Results for films with (100) faces: work function and surface energy

For 8 films with (100) faces, the work function and surface energy were calculated with PBE using VASP. The results are collected in the following table.

\begin{tabular}{lrrrr}
\hline
crystal & crystal structure & film & work function (eV) & surface energy (J/m²) \\
\hline
CdPbTe2(100) & Pmn2\_1 & 6.8 Å & 4.78 & 0.36 \\
V2CoRuSi2(100) & Pmn2\_1 & 5.5 Å & 4.68 & 2.60 \\
Li3In(100) & I4/mmm & 8.4 Å & 3.42 & 0.60 \\
TiIrO4(100) & I-4m2 & 7.7 Å & 5.84 & 0.58 \\
Sr2Pb3(100) & P4/mbm & 12.6 Å & 3.09 & 0.46 \\
CuAuSn4Bi4(100) & C2 & 6.6 Å & 3.82 & 0.31 \\
TiSi2(100) & Fddd & 7.2 Å & 3.89 & 2.08 \\
LiTiO2(100) & I4\_1/amd & 10.2 Å & 2.18 & 0.92 \\
\hline
\end{tabular}

Comparing the columns for work function and surface energy reveals no consistent trend.